Crystals that contain magnesium, longitudinal speed of sound, elastic constant C33 and maximum zone-centre phonon frequency without LO shift

The table lists longitudinal speed of sound, elastic constant C33 and maximum zone-centre phonon frequency without LO shift for 16 crystals that contain magnesium, calculated with PET-OMat-S in UPET.

```
crystal       structure  longitudinal speed of sound (km/s)  C33 (GPa)  max. phonon at Γ, no LO shift (cm⁻¹)
NaMgSb           P4/nmm                               3.686         47                                270.63
MgSnN2            P-4m2                               6.445        170                                572.89
MgZnCd2S4          P3m1                               4.620         97                                354.65
MgSiAs2           I-42d                               5.258         70                                376.73
Mg2NbAlS6            R3                               5.153         70                                384.04
Mg2Hg2SeS3         P3m1                               3.794         81                                352.76
MgZnHgTe3          P3m1                               3.171         63                                248.22
MgCd4Se5            R3m                               3.641         74                                285.99
Mg2Hg6Te6SeS        R3m                               2.817         64                                304.25
KMgP             P4/nmm                               5.248         42                                335.66
YMgPt             P-62m                               3.895        112                                286.85
Mg2Zn2TeS3         P3m1                               4.776        101                                370.42
Y4MgScIr2          R-3m                               3.805        104                                257.35
Mg2WGeO6             R3                               5.860        204                                746.88
Mg3BeO4           I-42m                               8.945        172                                629.71
Mg4SnSe3S2         R-3m                               5.184        108                                327.54
```

The table shows a tendency toward a higher maximum zone-centre phonon frequency without LO shift in crystals with a higher longitudinal speed of sound. One exception: Y4MgScIr2, with longitudinal speed of sound 3.805 km/s, has a maximum zone-centre phonon frequency without LO shift of 257.35 cm⁻¹, while Mg2Hg6Te6SeS, with longitudinal speed of sound 2.817 km/s, has 304.25 cm⁻¹. So Y4MgScIr2 has the higher longitudinal speed of sound but its maximum zone-centre phonon frequency without LO shift is lower. The same departure occurs for KMgP relative to Mg2Zn2TeS3: with longitudinal speed of sound at 5.248 km/s against 4.776 km/s, the maximum zone-centre phonon frequency without LO shift of KMgP is lower, at 335.66 cm⁻¹ against 370.42 cm⁻¹.